**Lattice parameter a, density of states near the Fermi level and density of crystals of space group F-43m**

Below are lattice parameter a, density of states near the Fermi level and density of 9 crystals of space group F-43m. We calculated them with VASP at the SCAN level.

| crystal | a (Å) | DOS within 0.2 eV of the Fermi level (states/eV per atom) | density (g/cm³) |
|---|---|---|---|
| Li2AlAg | 6.202 | 0.30 | 4.14 |
| Li2InAg | 6.488 | 0.30 | 5.75 |
| BaSrTiNbO6 | 8.047 | 0.22 | 5.88 |
| ZrHfAl4 | 7.447 | 0.32 | 6.07 |
| HfTaAl4 | 7.283 | 0.43 | 8.04 |
| Ni2AgSn | 6.130 | 0.57 | 9.92 |
| ScHfCo4 | 6.746 | 1.03 | 9.94 |
| AgPd2Sn | 6.430 | 0.37 | 10.98 |
| ScHfIr4 | 7.254 | 0.61 | 17.27 |

- The density tends to follow the density of states near the Fermi level. Higher values of one mostly come with higher values of the other.
- Compare Ni2AgSn (density of states near the Fermi level 0.57 states/eV per atom, density 9.92 g/cm³) with AgPd2Sn (density of states near the Fermi level 0.37 states/eV per atom, density 10.98 g/cm³). Here the crystal with the higher density of states near the Fermi level has the lower density.
- The density of states near the Fermi level ranges from 0.22 states/eV per atom for BaSrTiNbO6 to 1.03 states/eV per atom for ScHfCo4.
- The mean density of states near the Fermi level is 0.60 states/eV per atom for the 4 crystals that contain hafnium. It is 0.35 states/eV per atom for all other entries.